The table lists the maximum atomic spin moment and gap between filled and empty levels of 6 point defects in crystals that contain lanthanum, calculated with RPBE in SIESTA. Prior to these calculations, all structures were relaxed with PBEsol.

| crystal | crystal structure | defect | max. spin moment of an atom (μB) | gap between filled and empty levels (eV) |
|---|---|---|---|---|
| LaYNb2O8 | C2 | Li interstitial, cell of 25 atoms | 0.3 | 0.000 |
| La2SiO5 | P2_1/c | In-doped, cell of 32 atoms | 0.3 | 0.035 |
| La2TiBiO6 | R3 | Zr-doped, cell of 40 atoms | 0.5 | 0.615 |
| LaH2F | P6/mmm | F vacancy, cell of 31 atoms | 0.4 | 0.619 |
| LaCuSeO | P4/nmm | Ti-doped, cell of 32 atoms | 0.8 | 0.809 |
| La3FeO6 | R3 | 16.7% N | 3.1 | 0.851 |

For most crystals in the table, a larger gap between filled and empty levels is accompanied by a larger maximum atomic spin moment. One deviation is found for the F vacancy in LaH2F and Zr-doped La2TiBiO6. The gap between filled and empty levels is 0.619 eV for the F vacancy in LaH2F and 0.615 eV for Zr-doped La2TiBiO6, while the maximum atomic spin moment is 0.4 μB and 0.5 μB, so the maximum atomic spin moment of the F vacancy in LaH2F is smaller despite its larger gap between filled and empty levels.